Below are 8 crystals that contain manganese. Their net spin moment per atom, effective electron mass and density were calculated using r2SCAN as implemented in the unnamed code.

```
crystal,net moment per atom (μB),electron mass (mₑ),density (g/cm³)
MnCoF6 (R-3),0.75,3.51,4.0
MnO2 (P4_2nm),0.00,1.28,5.2
MnZnF6 (Fm-3m),0.38,0.99,3.5
LaMnAsO (P4/nmm),0.00,8.22,6.1
SrMnTeO6 (P312),0.33,1.05,5.0
SrMnSeO6 (P312),0.33,0.88,4.7
SrMnSO6 (P312),0.33,1.32,4.3
Ba3Nb2MnO9 (P-3m1),0.33,0.66,6.3
```

Of these crystals, Ba3Nb2MnO9 has the highest density, at 6.3 g/cm³, whilst MnZnF6 has the lowest density, at 3.5 g/cm³. The density generally runs against the net spin moment per atom: where one is larger, the other is usually lower. The tendency does not hold for Ba3Nb2MnO9 against MnO2: the net spin moment per atom is larger for Ba3Nb2MnO9 (0.33 μB against 0.00 μB), whereas its density is higher (6.3 g/cm³ against 5.2 g/cm³). The series SrMnSO6 4.3 g/cm³, SrMnSeO6 4.7 g/cm³, SrMnTeO6 5.0 g/cm³ changes one element down a group, and the density increases each time.

These calculations say nothing about whether every crystal here can be made, and some are known only on paper.